Crystals of space group I4_1/amd: calculated linear thermal expansion coefficient at 300 K, Poisson's ratio and elastic constant C13

For this numerical experiment the linear thermal expansion coefficient at 300 K, Poisson's ratio and elastic constant C13 of 12 crystals of space group I4_1/amd were calculated with PBEsol, using Quantum ESPRESSO 7.5, and the results are collected in the following table.

```
crystal,linear thermal expansion at 300 K (×10⁻⁶/K),Poisson's ratio,C13 (GPa)
YAsO4,4,0.3182,93.0
ZrTiO4,3,0.3767,136.7
ScPO4,5,0.2828,120.3
ScAsO4,5,0.3003,114.5
HfSiO4,3,0.2959,151.0
ZrSiO4,3,0.3004,150.3
SiSn2,17,0.2690,41.7
ZrCO4,5,0.2801,161.8
CaSi2,13,0.2746,41.8
CaWO4,8,0.3459,47.4
YTaO4,3,0.3595,86.1
SrSi2,14,0.2170,30.1
```

As a rule, though not without exceptions, the crystals with a larger linear thermal expansion coefficient at 300 K are those with a lower elastic constant C13. An exception to the trend appears when ZrCO4 is compared with YTaO4. The linear thermal expansion coefficient at 300 K of ZrCO4, 5 ×10⁻⁶/K, is larger than that of YTaO4, 3 ×10⁻⁶/K, and still its elastic constant C13 is higher, 161.8 GPa against 86.1 GPa. The elastic constant C13 of ZrCO4, 161.8 GPa, is the highest in the set, whereas that of SrSi2, 30.1 GPa, is the lowest.